For 8 point defects in crystals that contain germanium, the distance to the site's neighbours and maximum gap near the Fermi level were calculated at the PBE level using GPAW 26.7.0. The results are collected in the following table.

| crystal | crystal structure | defect | mean distance to neighbours (Å) | max. gap near the Fermi level (eV) |
|---|---|---|---|---|
| GeBi2Te4 | – | I-doped, sheet, cell of 28 atoms | 3.294 | 0.9 |
| GeTe | – | 25% Sb, sheet | 2.999 | 0.3 |
| SiGe | P3m1 | As-doped, cell of 54 atoms | 2.494 | 0.5 |
| TiSi2GeN4O2 | P1 | 25% Cl | 2.322 | 3.0 |
| Sc2ZnGeO6 | R3 | 16.7% F | 2.301 | 1.8 |
| SiGe3O8 | P2/m | 12.5% F | 2.245 | 0.3 |
| Si7Ge | P-43m | B-doped, cell of 64 atoms | 2.084 | 0.4 |
| CaGaGeH | P3m1 | Zn-doped, cell of 36 atoms | 1.751 | 0.5 |

The mean maximum gap near the Fermi level is 1.7 eV over the 3 crystals that contain oxygen and 0.5 eV over the rest. The maximum gap near the Fermi level and the distance to the site's neighbours show no clear relation in this table.